For 12 crystals that contain aluminium, the effective hole mass, mean nearest-neighbour distance and effective electron mass below were calculated with PBEsol in VASP 6.6.1.

```
crystal       structure  hole mass (mₑ)  mean nearest-neighbour distance (Å)  electron mass (mₑ)
AlInCu2Te4          I-4           0.141                                2.595                0.06
Mg2AlAgS4         I-42m           1.793                                2.338                0.23
Al2GaIn2N5           Cm           0.927                                1.945                0.16
Sc4Al2GaInN8       P2/m           0.273                                2.146                0.26
Al3Ga2Sb4As          Cm           0.109                                2.580                0.05
AlGaBP3            Imm2           0.279                                2.194                0.34
Al8AsP7            P3m1           0.410                                2.372                0.32
MgZnAl4Se8        F-43m           0.548                                2.507                0.19
Al2GaBiO6            R3           1.676                                1.941                0.59
Sc2AlIn2N5         C2/m           0.713                                2.174                0.51
Al2CuAgS4         I-42m           0.542                                2.302                0.21
Al2Ga3Sb3P2          Cm           0.243                                2.455                0.09
```

Crystals with a larger mean nearest-neighbour distance mostly have a smaller effective electron mass. Al8AsP7 breaks this tendency: its mean nearest-neighbour distance is larger than that of Al2GaIn2N5 (2.372 Å against 1.945 Å), yet its effective electron mass is larger (0.32 mₑ against 0.16 mₑ). AlInCu2Te4 has the largest mean nearest-neighbour distance in the table, 2.595 Å. Al2GaBiO6 has the smallest mean nearest-neighbour distance, 1.941 Å.